Calculated Poisson's ratio, shear modulus and longitudinal speed of sound for a set of crystals that contain phosphorus

The table lists the Poisson's ratio, shear modulus and longitudinal speed of sound of 14 crystals that contain phosphorus, calculated at the SevenNet-l3i5 level with SevenNet.

<table>
<tr><th>crystal</th><th>Poisson's ratio</th><th>shear modulus (GPa)</th><th>longitudinal speed of sound (km/s)</th></tr>
<tr><td>ThNi2P2 (P4/nmm)</td><td>0.350</td><td>57.29</td><td>5.26</td></tr>
<tr><td>Al3P3N8 (P-6)</td><td>0.300</td><td>87.72</td><td>9.95</td></tr>
<tr><td>Cu3Si2GeP6 (C2)</td><td>0.360</td><td>27.56</td><td>5.74</td></tr>
<tr><td>Al2InAsP2 (P3m1)</td><td>0.276</td><td>32.67</td><td>5.40</td></tr>
<tr><td>In3As2P (Imm2)</td><td>0.289</td><td>24.77</td><td>4.05</td></tr>
<tr><td>BaSrZnP2 (Cmc2_1)</td><td>0.311</td><td>19.35</td><td>4.07</td></tr>
<tr><td>W3P2N (P-62c)</td><td>0.293</td><td>143.48</td><td>5.98</td></tr>
<tr><td>Al3BP4 (P-43m)</td><td>0.306</td><td>48.23</td><td>8.27</td></tr>
<tr><td>B6Sb3AsP2 (P31m)</td><td>0.272</td><td>75.12</td><td>6.75</td></tr>
<tr><td>AlGa4InP6 (P3m1)</td><td>0.273</td><td>36.73</td><td>5.52</td></tr>
<tr><td>Si2P2O (Cmc2_1)</td><td>0.140</td><td>27.32</td><td>5.17</td></tr>
<tr><td>MnFe3Co4P4 (Pm)</td><td>0.319</td><td>59.23</td><td>5.50</td></tr>
<tr><td>Mg2ZnSi2GeP6 (Cm)</td><td>0.358</td><td>17.97</td><td>5.43</td></tr>
<tr><td>Rb2Cd8AsP5 (P2/m)</td><td>0.278</td><td>15.65</td><td>3.17</td></tr>
</table>

The Poisson's ratio and the longitudinal speed of sound do not appear to be correlated in any systematic way for these crystals. The highest Poisson's ratio in the table, 0.360, belongs to Cu3Si2GeP6, and the lowest, 0.140, to Si2P2O.